# Minimum direct gap and formation energy of crystals of three elements

The values in the table are computed ones: the minimum direct gap and formation energy of 10 crystals of three elements, from PBEsol runs in Quantum ESPRESSO.

\begin{tabular}{lrr}
\hline
crystal & minimum direct gap (eV) & formation energy (eV/atom) \\
\hline
Zn2AsI (R3m) & 0.3 & -0.2924 \\
Pb5TeS4 (I-4m2) & 0.4 & -0.2571 \\
SnPb4Te5 (R-3m) & 0.4 & -0.3565 \\
PtGeO3 (Cc) & 0.7 & -0.8154 \\
CrIn6O12 (R-3) & 1.1 & -1.5518 \\
Na3LiO2 (R-3m) & 1.1 & -1.1249 \\
Y3GaN4 (P3m1) & 1.2 & -1.2861 \\
Al3Ga2P5 (Imm2) & 1.6 & -0.5064 \\
MgGa2O4 (R3m) & 2.6 & -2.1960 \\
CsPbCl3 (Pnma) & 3.4 & -1.5690 \\
\hline
\end{tabular}

Sorted from the largest minimum direct gap to the smallest minimum direct gap, the list starts with CsPbCl3 at 3.4 eV and ends with Zn2AsI at 0.3 eV. Crystals with a larger minimum direct gap tend to have a lower formation energy, though this is not a strict rule. The tendency does not hold for Al3Ga2P5 and CrIn6O12. The minimum direct gap of Al3Ga2P5 is larger, 1.6 eV compared with 1.1 eV, but its formation energy, -0.5064 eV/atom, is higher than that of CrIn6O12, -1.5518 eV/atom.